Calculated density of states near the Fermi level, defect formation energy and outward shift of the neighbours for point defects in crystals that contain carbon

The table lists density of states near the Fermi level, defect formation energy and outward shift of the neighbours for 8 point defects in crystals that contain carbon. All values were calculated with PBEsol in Quantum ESPRESSO 7.5.

| crystal | crystal structure | defect | DOS within 0.4 eV of the Fermi level (states/eV per atom) | defect formation energy (eV) | mean outward shift of neighbours (Å) |
|---|---|---|---|---|---|
| Zr2Al4C5 | R-3m | Zr vacancy, cell of 32 atoms | 0.34 | 8.790 | 0.116 |
| HfC | I4/mmm | Hf vacancy, +1% biaxial strain in the (001) plane, cell of 31 atoms | 0.25 | 9.472 | 0.099 |
| Ti2CO | R-3m | Ti vacancy, cell of 27 atoms | 0.34 | 3.441 | 0.082 |
| Ti2CS | P6_3/mmc | Ti vacancy, cell of 31 atoms | 0.32 | 5.114 | 0.075 |
| Ti5C2N3 | C2/m | Ti vacancy (site 1 of 3), cell of 29 atoms | 0.25 | 5.409 | 0.074 |
| Zr2Ti2CN3 | R3m | Zr-on-Ti antisite (next to 3 C and 3 N), cell of 32 atoms | 0.32 | 0.166 | 0.059 |
| Ti2C | Fd-3m | C vacancy, cell of 23 atoms | 0.72 | 3.134 | 0.017 |
| Zr3CN2 | P-3m1 | N-on-C antisite, cell of 36 atoms | 0.28 | -2.048 | 0.008 |

The Zr vacancy in Zr2Al4C5 has the largest outward shift of the neighbours in the table, 0.116 Å. The N-on-C antisite in Zr3CN2 has the smallest, 0.008 Å. The table shows a tendency: a larger outward shift of the neighbours goes mostly with a higher defect formation energy. The tendency does not always hold. For the Ti vacancy in Ti2CO, the outward shift of the neighbours is larger than for the Ti vacancy in Ti5C2N3 (0.082 Å against 0.074 Å), and still its defect formation energy is lower (3.441 eV against 5.409 eV).

Energies are for neutral defects, with atoms taken from or given to the pure elements.